# Minimum direct gaps of crystals that contain hydrogen

These are calculated values, not measured ones: minimum direct gaps for 11 crystals that contain hydrogen, computed with LDA using GPAW 26.7.0. Before these calculations, the structures had been relaxed with PBE. The mean atomic mass is not a calculated result. It follows directly from the chemical formula.

| crystal | mean atomic mass (u) | minimum direct gap (eV) |
|---|---|---|
| BaH2 (P-62m) | 46 | 3.1 |
| TaHO3 (R-3) | 46 | 3.0 |
| LaH2Cl (P6/mmm) | 44 | 2.2 |
| GaHO2 (Pmn2_1) | 26 | 2.9 |
| GaHO2 (Pa-3) | 26 | 2.3 |
| GaHO2 (P2_13) | 26 | 2.3 |
| SrCaH4 (Pmn2_1) | 22 | 3.5 |
| NaTeH6O6F (R3) | 18 | 3.2 |
| NaH6SeO6F (R3) | 15 | 3.1 |
| AlH3O3 (P2_12_12_1) | 11 | 5.5 |
| NaAlH4 (I4_1/a) | 9 | 4.3 |

The minimum direct gap and the mean atomic mass tend to move in opposite directions in this table. The trend breaks for BaH2 and GaHO2 (Pa-3). Although BaH2 has the larger minimum direct gap of the two (3.1 eV and 2.3 eV), its mean atomic mass is higher, at 46 u against 26 u.